## Results for phosphorus vacancies in crystals that contain phosphorus: maximum shift of a host atom and outward shift of the neighbours

Calculations with MACE-MPA-0 in MACE provided the maximum shift of a host atom and outward shift of the neighbours of 7 phosphorus vacancies in crystals that contain phosphorus, which are listed in the table below.

```
crystal    crystal structure                                                               defect  max. shift of a host atom (Å)  mean outward shift of neighbours (Å)
TaWMo2P4                  Cm             P vacancy (next to 3 Mo, 1 Ta and 2 W), cell of 23 atoms                            0.1                                   0.0
AlP                NiAs type                                          P vacancy, cell of 47 atoms                            0.2                                   0.2
Sr3P4                   Fdd2                            P vacancy (7-fold site), cell of 27 atoms                            0.2                                  -0.1
SrCaCd4P4               C2/m            P vacancy (next to 2 Ca, 4 Cd and 1 Sr), cell of 29 atoms                            0.3                                  -0.1
Al2AsP                   R3m  P vacancy, −1% biaxial strain in the (0001) plane, cell of 27 atoms                            0.3                                  -0.3
In3AsPN                 P3m1                                          P vacancy, cell of 23 atoms                            0.8                                  -0.3
FePS3                      –                                   P vacancy, sheet, cell of 29 atoms                            1.0                                  -0.4
```

The table shows a tendency for the maximum shift of a host atom to be smaller in crystals whose outward shift of the neighbours is larger. The comparison of the P vacancy in AlP with the P vacancy in TaWMo2P4 departs from the trend: the outward shift of the neighbours is 0.2 Å for the P vacancy in AlP and 0.0 Å for the P vacancy in TaWMo2P4, but the maximum shift of a host atom is 0.2 Å and 0.1 Å, so the P vacancy in AlP has the larger value. Among these crystals, the P vacancy in FePS3 has the largest maximum shift of a host atom, at 1.0 Å, and the P vacancy in TaWMo2P4 the smallest, at 0.1 Å.